### A table of energy above the bulk, layer spacing and mean nearest-neighbour distance for sheets that contain nitrogen

This table gives calculated energy above the bulk, layer spacing and mean nearest-neighbour distance for 8 sheets that contain nitrogen. The calculations used r2SCAN+D3(BJ) and were run in VASP.

| crystal | form | energy above the bulk (J/m²) | layer spacing (Å) | mean nearest-neighbour distance (Å) |
|---|---|---|---|---|
| ZrBrN | 2 layers | 0.24 | 8.716 | 2.3470 |
| ZrIN | 2 layers | 0.25 | 9.508 | 2.4189 |
| ZrHf2TiBr4N4 | 2 layers | 0.26 | 8.610 | 2.2687 |
| ZrNCl | 2 layers | 0.28 | 9.221 | 2.3370 |
| B2AsN | 2 layers | 0.29 | 4.522 | 1.5886 |
| B4PN3 | 3 layers | 0.32 | 3.908 | 1.5089 |
| AgNO2 | 2 layers | 0.56 | 3.503 | 1.4688 |
| W2N3 | 3 layers | 0.64 | 7.713 | 2.0509 |

By energy above the bulk, W2N3 comes out on top with 0.64 J/m² and ZrBrN at the bottom with 0.24 J/m². As a rule, a larger mean nearest-neighbour distance comes with a lower energy above the bulk here, with some exceptions.

The tendency does not hold for W2N3 and B4PN3. With 2.0509 Å, W2N3 has a larger mean nearest-neighbour distance than B4PN3 (1.5089 Å), while its energy above the bulk, 0.64 J/m², is higher than that of B4PN3 (0.32 J/m²). The mean energy above the bulk is 0.26 J/m² among the 4 crystals that contain zirconium and 0.45 J/m² among the others.